## Screening results: minimum direct gaps for crystals that contain calcium

This table brings together the minimum direct gaps of 7 crystals that contain calcium. The numbers come from calculations with PBE+U in VASP. All calculations start from structures relaxed earlier with r2SCAN. The mean atomic mass in the table is not a calculated result but follows directly from each formula.

```
crystal,mean atomic mass (u),minimum direct gap (eV)
CaCo2O4 (Pmmn),31.7,2.537
SrCaTi2O6 (P4/mmm),31.9,2.768
CaZnO2 (I4_1/amd),34.4,2.997
SrCaZr2O6 (P4/mmm),40.6,3.647
SrCaSn2O6 (P4/mmm),46.1,2.596
SrCaHf2O6 (P4/mmm),58.1,4.053
CaGa2Se4 (I-4),70.8,2.305
```

Sorting by mean atomic mass leaves the minimum direct gap without a clear pattern. A clean group trend shows up in SrCaTi2O6 2.768 eV, SrCaZr2O6 3.647 eV, SrCaHf2O6 4.053 eV. As one element moves down its group, the minimum direct gap goes up each time.